Formation energy and bulk modulus of crystals that contain gallium

For 14 crystals that contain gallium, the table gives the formation energy and bulk modulus as calculated with MACE-MPA-0 in MACE 0.3.16.

\begin{tabular}{lrrr}
\hline
crystal & structure & formation energy (eV/atom) & bulk modulus (GPa) \\
\hline
Sc2GaN3 & P-3m1 & -1.32 & 203.27 \\
Sc3Ga2N5 & C2/m & -1.16 & 196.83 \\
Sc4GaIn3N8 & Pm & -0.84 & 173.85 \\
Y2Al3GaN6 & Cm & -1.19 & 144.71 \\
ScTaGa2Ni2 & Pmc2\_1 & -0.48 & 136.97 \\
NbVGa6 & C2/m & -0.22 & 124.00 \\
VGa2 & P6\_222 & -0.13 & 123.21 \\
Al2GaInSbAs3 & Cm & -0.30 & 58.81 \\
GaInBSb3 & Cm & 0.18 & 54.10 \\
Al3Ga2Sb4As & R3m & -0.20 & 53.30 \\
GaIn2As3 & P3m1 & -0.26 & 52.54 \\
Ga2Cu2Te3S & Pc & -0.35 & 49.42 \\
Ga5Sb4As & I-4 & -0.19 & 48.96 \\
Ga2In3Sb4As & R3m & -0.12 & 43.94 \\
\hline
\end{tabular}

In most cases, a crystal with a higher formation energy has a lower bulk modulus. Not all crystals follow this. VGa2 has a higher formation energy than Ga2Cu2Te3S (-0.13 eV/atom against -0.35 eV/atom) but a higher bulk modulus (123.21 GPa against 49.42 GPa). The highest formation energy belongs to GaInBSb3 at 0.18 eV/atom, the lowest formation energy to Sc2GaN3 at -1.32 eV/atom.